## Films with (110) faces: maximum atomic spin moment and mean nearest-neighbour distance

What follows are calculated maximum atomic spin moment and mean nearest-neighbour distance for 7 films with (110) faces. I did the calculations in Quantum ESPRESSO 7.5 at the PBEsol level.

| crystal | crystal structure | film | max. spin moment of an atom (μB) | mean nearest-neighbour distance (Å) |
|---|---|---|---|---|
| Co2AgIr(110) | Pmmm | 8.5 Å | 1.869 | 2.49 |
| Co(110) | fcc | 7.4 Å | 1.879 | 2.35 |
| FeCoB(110) | Fmmm | 7.1 Å | 2.568 | 2.02 |
| FeCoNi2(110) | Pmmm | 8.0 Å | 2.792 | 2.39 |
| FeCo(110) | CsCl type | 7.9 Å | 2.848 | 2.38 |
| MnCoNi2(110) | F-43m | 5.9 Å | 3.388 | 2.36 |
| Mn2ZnNi(110) | P4/mmm | 6.1 Å | 3.492 | 2.46 |

In this table, maximum atomic spin moment does not follow mean nearest-neighbour distance in any consistent direction. I get the largest mean nearest-neighbour distance for Co2AgIr(110) (2.49 Å) and the smallest mean nearest-neighbour distance for FeCoB(110) (2.02 Å).